## Calculated ionisation energy and mean nearest-neighbour distance of single layers

Using r2SCAN+D3(BJ)-ATM in the unnamed plane-wave code, we calculate the ionisation energy and mean nearest-neighbour distance for each of 9 single layers. The table shows the values.

| crystal | ionisation energy (eV) | mean nearest-neighbour distance (Å) |
|---|---|---|
| ZrHf2Se6 | 5.9 | 2.67 |
| NbBr2O | 6.0 | 2.22 |
| Li3AlGa2S6 | 7.3 | 2.32 |
| ZrS3 | 6.3 | 2.34 |
| GeSbTe3 | 5.1 | 2.65 |
| HfTeS | 4.8 | 2.66 |
| ZrHfS4 | 6.7 | 2.55 |
| ZrHfSn2S8 | 6.9 | 2.54 |
| V2Pd3S8 | 7.2 | 2.17 |

Sorting the rows by mean nearest-neighbour distance shows that the ionisation energy mostly drops along the way, so a larger mean nearest-neighbour distance tends to mean a lower ionisation energy. The tendency does not hold for ZrHfSn2S8 and NbBr2O. Although ZrHfSn2S8 has the larger mean nearest-neighbour distance of the two, 2.54 Å against 2.22 Å, its ionisation energy of 6.9 eV is higher than the 6.0 eV of NbBr2O. V2Pd3S8 gives the smallest mean nearest-neighbour distance we find in this table, 2.17 Å, while ZrHf2Se6 gives the largest mean nearest-neighbour distance, 2.67 Å.